## Calculated band gap and effective electron mass for crystals that contain magnesium

For 9 crystals that contain magnesium, the band gap and effective electron mass given here were computed with r2SCAN, using VASP.

| crystal | structure | band gap (eV) | electron mass (mₑ) |
|---|---|---|---|
| Mg2SiO4 | I-42d | 5.3 | 0.4 |
| Cs3Mg3Br7Cl2 | C2/m | 4.7 | 0.4 |
| MgZn3Si2Ge2O12 | P1 | 3.5 | 0.4 |
| Mg5ZnAl4N8 | P1 | 3.0 | 0.3 |
| MgS | P3m1 | 4.1 | 0.3 |
| Mg3SeS2 | R3 | 3.8 | 0.3 |
| Mg3Zn3Cd2Te8 | Cmm2 | 2.0 | 0.1 |
| MgZnCd6Hg2Se10 | P1 | 0.8 | 0.1 |
| MgBeHg2Te4 | P3m1 | 0.6 | 0.1 |

The band gap ranges from 0.6 eV for MgBeHg2Te4 to 5.3 eV for Mg2SiO4. The band gap and the effective electron mass move largely in step, and a larger effective electron mass is found mostly among the crystals whose band gap is larger. Compare MgS with MgZn3Si2Ge2O12. The former has the larger band gap, 4.1 eV against 3.5 eV, but its effective electron mass is smaller, 0.3 mₑ against 0.4 mₑ.

Not all of the crystals listed here are necessarily accessible in practice, since calculations of this kind do not settle that question, and some exist only on paper.